Calculation setup: SCAN, code VASP 6.6.1. The table gives mean nearest-neighbour distance and lattice parameter c for 10 crystals with the wurtzite structure.

| crystal | mean nearest-neighbour distance (Å) | c (Å) |
|---|---|---|
| AlN | 1.88 | 4.9698 |
| BeO | 1.64 | 4.3635 |
| GaN | 1.95 | 5.1850 |
| InN | 2.16 | 5.7226 |
| GaSb | 2.65 | 7.1326 |
| SiGe | 2.40 | 6.4518 |
| MgSe | 2.57 | 6.7943 |
| CdO | 2.19 | 5.6810 |
| YSe | 2.77 | 8.1718 |
| InSb | 2.82 | 7.5711 |

In most cases, the crystal with the larger lattice parameter c also has the larger mean nearest-neighbour distance. Compare InN with CdO: lattice parameter c 5.7226 Å against 5.6810 Å, so InN has the larger lattice parameter c. Its mean nearest-neighbour distance, 2.16 Å, is still smaller than the 2.19 Å of CdO. Mean nearest-neighbour distance increases steadily down the group: AlN 1.88 Å, GaN 1.95 Å, InN 2.16 Å.